Mean nearest-neighbour distance and surface energy for a set of films with (100) faces that contain gallium

We start with a table of 10 films with (100) faces that contain gallium. Its columns show the mean nearest-neighbour distance and surface energy, each calculated with MACE at the MACE-MPA-0 level.

| crystal | crystal structure | film | mean nearest-neighbour distance (Å) | surface energy (J/m²) |
|---|---|---|---|---|
| Ga2O3(100) | C2/m | 11.9 Å | 1.8853 | 0.4 |
| GaBP2(100) | P-4m2 | 5.3 Å | 2.0850 | 0.8 |
| Ga3SbAsP(100) | Imm2 | 6.2 Å | 2.4421 | 0.5 |
| Al2GaAs3(100) | Imm2 | 8.0 Å | 2.4559 | 0.6 |
| Ga3BiAs2(100) | I-4m2 | 6.3 Å | 2.5223 | 0.4 |
| MnGaFeBi(100) | Pmn2_1 | 4.1 Å | 2.5322 | 0.7 |
| ThGaSi(100) | I-4m2 | 4.2 Å | 2.6375 | 1.2 |
| Zr3Ga2(100) | P4/mbm | 10.9 Å | 2.7360 | 1.8 |
| MgSc2Ga2(100) | P4/mbm | 7.2 Å | 2.7684 | 1.4 |
| Al5Ga(100) | C2/m | 12.1 Å | 2.8444 | 1.0 |

- As a rule, crystals with a higher surface energy also have a larger mean nearest-neighbour distance, though there are exceptions.
- Compare GaBP2(100) with Ga3BiAs2(100). Although GaBP2(100) has the higher surface energy of the two (0.8 J/m² and 0.4 J/m²), its mean nearest-neighbour distance of 2.0850 Å is smaller than the 2.5223 Å of Ga3BiAs2(100).
- The mean surface energy is 0.5 J/m² for the 3 crystals that contain arsenic, and 1.0 J/m² for those that do not.